# Table of density and lattice parameter a for crystals with the rock-salt structure

Listed are 16 crystals with the rock-salt structure with their density and lattice parameter a, all calculated with PET-OMat-S as implemented in UPET 0.3.1.

```
crystal  density (g/cm³)   a (Å)
ZrC                 6.56  4.7096
EuO                 8.50  5.0815
HgSe                9.47  5.8103
HoAs                8.18  5.7962
HoP                 7.26  5.6385
DyAs                7.99  5.8233
CaSe                3.72  5.9680
PbSe                7.91  6.2175
MoN                 8.94  4.3398
InAu               10.82  5.7634
YSb                 5.85  6.2079
CoH                 7.88  3.6973
ZrB                 5.74  4.9053
YbO                12.07  4.7030
LiF                 2.57  4.0607
NaSb                3.87  6.2848
```

The table gives no sign of a systematic relation between density and lattice parameter a. For the 3 crystals that contain selenium, the mean lattice parameter a comes to 5.9986 Å, while the other crystals give 5.1547 Å.